Data set: films that contain nitrogen and their minimum direct gap and electron affinity

The minimum direct gap and electron affinity of 18 films that contain nitrogen are given below. These values come from calculations with HSE06 in VASP. The crystal structures were relaxed beforehand with PBE.

```
crystal,crystal structure,film,minimum direct gap (eV),electron affinity (eV)
Ca2HN(11-20),P-3m1,3.5 Å,0.77,1.1
InBPN(11-20),R3m,10.2 Å,0.97,4.2
ScN(001),–,"11 Å, Sc at the surface",1.02,3.0
YScN2(110),P4/mmm,9.5 Å,1.14,2.6
Y2Sc4Al3N9(10-10),–,"8 Å, Y at the surface",1.17,2.4
ScInN2(110),P4/mmm,6.9 Å,1.24,3.7
InN(110),zinc blende,5.4 Å,1.45,4.5
In2PN(11-20),P3m1,5.8 Å,1.47,4.4
YScInN3(110),I4mm,9.5 Å,1.62,2.7
InAlN2(11-20),P3m1,10.0 Å,2.01,3.9
Ge3N4(0001),P6_3/m,6.2 Å,2.16,4.8
MgGeN2(11-20),P3m1,6.5 Å,2.20,3.7
AlGaPN(11-20),P3m1,5.2 Å,2.43,3.7
Lu2YSc3In3N9(010),–,"7 Å, Lu at the surface",2.45,2.4
AlB3N4(11-20),P3m1,4.1 Å,2.98,3.1
YAl3N4(11-20),P3m1,6.5 Å,3.18,2.1
BeSiN2(110),I-42d,7.2 Å,3.84,3.3
AlN(110),zinc blende,6.2 Å,3.89,2.9
```

- For AlN(110) the minimum direct gap is 3.89 eV, the largest value in the table. For Ca2HN(11-20) it is 0.77 eV, the smallest value.
- Sorting by the minimum direct gap does not put the electron affinity in any clear order. The two quantities appear unrelated here.
- We now average the minimum direct gap over two groups. For the 6 crystals that contain aluminium, the mean is 2.61 eV. For all others it is 1.69 eV.